What follows are the calculated densities of states near the Fermi level of 12 crystals of three elements. The method was WC, and the program was Elk 10.4.9. The crystal structures were relaxed beforehand with PBEsol. No calculation was needed for the mean atomic mass. The chemical formula fixes it.

| crystal | structure | DOS within 0.2 eV of the Fermi level (states/eV per atom) | mean atomic mass (u) |
|---|---|---|---|
| Hg2TeS | R3m | 0.08 | 140 |
| Sn2SeS | P3m1 | 0.12 | 87 |
| ZrHfC2 | R-3m | 0.15 | 73 |
| CaNiCl3 | cubic perovskite | 0.28 | 41 |
| TiNbC2 | P4/mmm | 0.32 | 41 |
| Au2SnBi | P-6m2 | 0.45 | 180 |
| SrCdHg2 | Heusler | 0.49 | 150 |
| TiMoN2 | P4/mmm | 0.57 | 43 |
| TaMoN | P3m1 | 0.61 | 97 |
| Ti6Si2Ge | P-62m | 0.61 | 46 |
| RuSiGe | half-Heusler | 0.76 | 67 |
| TiCo4Mo | F-43m | 1.75 | 63 |

Of all the crystals here, TiCo4Mo has the highest density of states near the Fermi level, at 1.75 states/eV per atom. Hg2TeS has the lowest, at 0.08 states/eV per atom. There is no clear link between the mean atomic mass and the density of states near the Fermi level in these crystals. Crystals that contain molybdenum number 3 here. They have a mean density of states near the Fermi level of 0.98 states/eV per atom, while the others have one of 0.36 states/eV per atom.